## Band gaps across crystals that contain gallium

Here are 7 crystals that contain gallium with their band gaps. The values come from AM05 calculations run in VASP 6.6.1. The structures themselves come from an earlier relaxation with PBEsol, not with the method used here. The values for mean atomic mass follow from the formula alone and weren't calculated.

| crystal | structure | band gap (eV) | mean atomic mass (u) |
|---|---|---|---|
| GaF3 | R-3c | 5.063 | 31.68 |
| AlGaO3 | R3c | 4.003 | 28.94 |
| GaCl3 | R-3c | 1.829 | 44.02 |
| Y3ScGa2N6 | Cm | 1.812 | 44.60 |
| ScGa2In3N6 | Cm | 0.906 | 51.08 |
| GaBr3 | R-3c | 0.806 | 77.36 |
| Ga2Se3 | R-3c | 0.000 | 75.27 |

As a rule, a larger band gap goes along with a lower mean atomic mass in this table, though it doesn't hold for every pair. GaF3 and AlGaO3 go against it. The band gap of GaF3 is larger than that of AlGaO3 (5.063 eV and 4.003 eV), but the mean atomic mass of GaF3 is higher: 31.68 u compared with 28.94 u. The largest band gap here belongs to GaF3, at 5.063 eV. The smallest band gap belongs to Ga2Se3, at 0.000 eV. Look at GaF3 5.063 eV, GaCl3 1.829 eV, GaBr3 0.806 eV: one element changes down a group, and the band gap decreases every time.